Calculated Poisson's ratio, elastic constant C44 and band gap are given below for 14 crystals that contain lithium. All values were obtained with LDA using the unnamed plane-wave code.

```
crystal	structure	Poisson's ratio	C44 (GPa)	band gap (eV)
LiAg	P4/mmm	0.39	37.9	0.00
LiNiCu2	P4/mmm	0.33	102.2	0.00
Li8GeO6	P6_3cm	0.23	64.5	3.86
Li2BrCl	R-3m	0.23	23.6	5.09
LiPt7	Fm-3m	0.34	122.3	0.00
Li8SnO6	P6_3cm	0.26	56.2	2.52
LiAg7	Fm-3m	0.35	61.9	0.00
LiPd7	Fm-3m	0.36	86.7	0.00
Na2Li2Ta3NbO12	R3	0.24	77.3	3.30
Na2Li2TaNb3O12	R3	0.26	63.5	3.18
Li3PSe4	I-42m	0.37	15.9	1.78
LiBiSO	P4/nmm	0.27	40.1	1.49
Li8TiO6	P6_3cm	0.24	64.7	4.23
LiCoO2	R-3m	0.26	67.4	0.98
```

There is a broad tendency for the Poisson's ratio to fall as the band gap rises, with some exceptions. Compare Li3PSe4 and LiNiCu2: the band gap is larger for Li3PSe4 (1.78 eV as opposed to 0.00 eV), yet the Poisson's ratio of Li3PSe4 is higher, at 0.37 against 0.33. The band gaps here come from LDA, which usually underestimates them compared with measurement. Whether each of these crystals can actually be made is not settled by such calculations. Some are known only on paper.